## Values of density, formation energy and mean nearest-neighbour distance for a set of crystals that contain niobium

For 10 crystals that contain niobium, I calculated the density, formation energy and mean nearest-neighbour distance with SevenNet-l3i5 in SevenNet 0.13.0, and the results are in the table below. The average atomic mass column needs no calculation beyond the formula itself.

| crystal | structure | density (g/cm³) | formation energy (eV/atom) | mean nearest-neighbour distance (Å) | mean atomic mass (u) |
|---|---|---|---|---|---|
| Mg4NbAlO8 | I-4 | 3.15 | -2.65 | 1.87 | 25 |
| HfTiNb2Si8 | Amm2 | 5.78 | -0.53 | 2.53 | 53 |
| NbMoTe2Se2 | P2/m | 6.28 | -0.47 | 2.65 | 100 |
| BaNbO3 | cubic perovskite | 6.44 | -2.76 | 2.25 | 56 |
| ZrNbC2 | P4/nmm | 7.01 | -0.70 | 2.26 | 52 |
| NbPtTe2Se2 | P2/m | 7.29 | -0.45 | 2.64 | 117 |
| BaNb2PbO6 | P4/mmm | 7.35 | -2.34 | 2.23 | 63 |
| NbN | P6_3/mmc | 8.00 | -0.91 | 2.23 | 53 |
| HfNbO4 | R-3m | 8.62 | -2.85 | 2.18 | 56 |
| ZrHf2NbN4 | I-4m2 | 10.63 | -1.58 | 2.23 | 75 |

On the whole, the formation energy rises with the mean nearest-neighbour distance in this table. BaNbO3 and BaNb2PbO6 go the other way. The mean nearest-neighbour distance is 2.25 Å for BaNbO3 and 2.23 Å for BaNb2PbO6, so larger for BaNbO3, but the formation energy of BaNbO3 is lower, -2.76 eV/atom against -2.34 eV/atom.

Although BaNbO3 and ZrHf2NbN4 are nearly matched in mean nearest-neighbour distance (2.25 Å and 2.23 Å), their formation energy is quite different, -2.76 eV/atom for BaNbO3 and -1.58 eV/atom for ZrHf2NbN4. Of all the crystals here, NbMoTe2Se2 has the largest mean nearest-neighbour distance (2.65 Å) and Mg4NbAlO8 the smallest (1.87 Å). Calculations of this kind don't show whether all of these crystals can actually be made, and some of them exist only on paper.